For 7 crystals that contain silicon, this entry gives formation energy, density and band gap as obtained from PBE+D3 calculations in VASP 6.6.1. Only the formula is needed for the mean atomic mass, which is therefore not a result of the calculations.

| crystal | structure | formation energy (eV/atom) | density (g/cm³) | band gap (eV) | mean atomic mass (u) |
|---|---|---|---|---|---|
| SiGeSn2 | P-4m2 | 0.0976 | 4.89 | 0.0 | 84.53 |
| CaIn2Si2 | P4mm | 0.0521 | 3.94 | 0.0 | 65.18 |
| SiGe9 | R3m | 0.0135 | 4.83 | 0.0 | 68.18 |
| SiC | wurtzite | -0.2847 | 3.20 | 2.3 | 20.05 |
| SiC | zinc blende | -0.2883 | 3.20 | 1.4 | 20.05 |
| SiC | P6_3mc | -0.2886 | 3.20 | 2.2 | 20.05 |
| SiGeS4 | I-4 | -0.5634 | 2.75 | 2.2 | 38.16 |

SiGeSn2 shows the highest formation energy in the table (0.0976 eV/atom), while SiGeS4 shows the lowest (-0.5634 eV/atom). Crystals with a higher density tend to have a higher formation energy as well. Against the trend, SiGe9 combines a higher density than CaIn2Si2 (4.83 g/cm³ versus 3.94 g/cm³) with a lower formation energy (0.0135 eV/atom versus 0.0521 eV/atom).